The formation energy, elastic constant C12 and longitudinal speed of sound of crystals of space group P3m1

Below you will find 14 crystals of space group P3m1. Their formation energy, elastic constant C12 and longitudinal speed of sound were calculated with PET-MAD-S 1.6+D3(BJ), and UPET 0.3.1 was the program used.

| crystal | formation energy (eV/atom) | C12 (GPa) | longitudinal speed of sound (km/s) |
|---|---|---|---|
| AlBPN | -0.881 | 73 | 10.355 |
| Al2BP2N | -0.596 | 38 | 8.844 |
| GaAlN2 | -1.204 | 128 | 8.616 |
| AlGaInN3 | -0.760 | 114 | 7.214 |
| AlGa2P3 | -0.586 | 49 | 6.416 |
| Al2InP2N | -0.390 | 68 | 6.303 |
| Al3As2P | -0.632 | 45 | 6.248 |
| Mg2Cd4TeS5 | -1.028 | 45 | 4.292 |
| Zn2Cd4TeS5 | -0.824 | 47 | 4.153 |
| AlGa2Sb3 | -0.216 | 34 | 4.149 |
| Ga2InSbAs2 | -0.272 | 33 | 4.134 |
| CsRbTiF6 | -3.587 | 25 | 3.628 |
| Cd4Hg2TeS5 | -0.610 | 48 | 3.541 |
| Cd2TeSe | -0.621 | 37 | 3.076 |

A quick scan shows that the formation energy ranges from -3.587 eV/atom for CsRbTiF6 up to -0.216 eV/atom for AlGa2Sb3. A first guess might be that elastic constant C12 and formation energy go together, but in this table they show no clear relation.